The table lists the density of states near the Fermi level and Fermi velocity of 6 crystals of the NiAs type, calculated with WC in GPAW 26.7.0. All structures used here had previously been relaxed with r2SCAN.

| crystal | DOS within 0.2 eV of the Fermi level (states/eV per atom) | mean Fermi velocity (×10⁵ m/s) |
|---|---|---|
| PdTe | 0.49 | 5.85 |
| BeTe | 0.16 | 5.74 |
| BAs | 0.32 | 11.36 |
| GaAs | 0.43 | 8.08 |
| MoN | 0.48 | 6.74 |
| InBi | 0.58 | 8.06 |

The density of states near the Fermi level ranges from 0.16 states/eV per atom for BeTe to 0.58 states/eV per atom for InBi. Comparing the Fermi velocity with the density of states near the Fermi level for these crystals gives no clear relation.